# Volume per atom and density: crystals that contain nickel

This table holds calculated volume per atom and density for 15 crystals that contain nickel. The method is PBEsol, and the program is VASP. The mean atomic mass is read off the formula. It is not an output of the calculations.

```
crystal              volume per atom (Å³)  density (g/cm³)  mean atomic mass (u)
CoNiPt2 (Cmmm)                       12.8            16.44                126.95
Ni5AuSn6 (R-3)                       17.6             9.45                100.22
NiPtIr2Si4 (Pm)                      13.8            11.28                 93.82
CoNiSn2 (P6/mmm)                     16.6             8.88                 88.76
NiCuAgSn (F-43m)                     14.8             9.77                 87.20
HfVNi4Pd2Ge4 (I4mm)                  13.7             9.75                 80.63
NdFeNi4 (P-6m2)                      13.5             8.94                 72.48
Co3NiGe4 (R3)                        12.1             9.06                 65.75
Co2NiPtSi8 (I4/mmm)                  13.4             6.16                 49.69
Nb3Al7Ni2 (Fmmm)                     15.0             5.41                 48.75
AlNi2 (P-3m1)                        11.2             7.14                 48.12
CaNi2Si (P6_3/mmc)                   16.5             4.68                 46.39
TiNi5Si2B (Amm2)                     10.6             7.09                 45.37
Co2Ni2PdSi10 (Imm2)                  13.3             5.20                 41.50
TiNi4GeO8 (F-43m)                    10.0             5.75                 34.52
```

The density ranges from 4.68 g/cm³ for CaNi2Si up to 16.44 g/cm³ for CoNiPt2. Crystals with a higher mean atomic mass mostly have a higher density too. Nb3Al7Ni2 and TiNi5Si2B go against this. Nb3Al7Ni2 has the higher mean atomic mass, 48.75 u to 45.37 u, while its density of 5.41 g/cm³ is lower than the 7.09 g/cm³ of TiNi5Si2B. Heavier atoms would raise the density of Nb3Al7Ni2, but they are spread out more, 15.0 Å³ per atom against 10.6 Å³ for TiNi5Si2B. Since density is mean atomic mass over volume per atom, Nb3Al7Ni2 ends up the less dense crystal. Of the crystals here, 3 contain platinum. The density averages 11.29 g/cm³ among them and 7.59 g/cm³ among the rest.

Whether all of these crystals can be made is not something these calculations show. Some are known only on paper.